# Crystals of space group Pm-3m: density and volume per atom

None of the values in this table are measured. The density and volume per atom of these 18 crystals of space group Pm-3m come from optB88-vdW calculations carried out in SIESTA.

| crystal | density (g/cm³) | volume per atom (Å³) |
|---|---|---|
| Li8SO3 | 1.829 | 10.26 |
| K3NaF4 | 2.518 | 17.83 |
| KNa3F4 | 2.587 | 14.77 |
| Si | 2.734 | 17.06 |
| Li3AgCl4 | 2.939 | 19.10 |
| S | 2.967 | 17.94 |
| Na4Br3Cl | 2.969 | 25.67 |
| Mg4Se3S | 3.732 | 20.37 |
| Ca3SnO | 3.792 | 22.33 |
| Sr3SnO | 4.851 | 27.22 |
| Ni3RuSi8 | 4.901 | 14.17 |
| BaSr3O4 | 5.206 | 18.51 |
| Zn3CdO4 | 7.043 | 10.98 |
| Cd3SnO | 7.502 | 20.89 |
| Pb4Se3S | 7.642 | 29.82 |
| ZnCd3O4 | 7.700 | 12.58 |
| Ta3MoC4 | 12.845 | 11.10 |
| Ta3WC4 | 14.492 | 11.10 |

If you look for a link between volume per atom and density in these data, you will not find a clear one. Recall the relation we use throughout: density equals mean atomic mass over volume per atom. If the mass is in u and the volume in Å³, the factor 1.6605 converts the result to g/cm³. If we sort the table by volume per atom, Pb4Se3S comes out on top with 29.82 Å³ and Li8SO3 at the bottom with 10.26 Å³.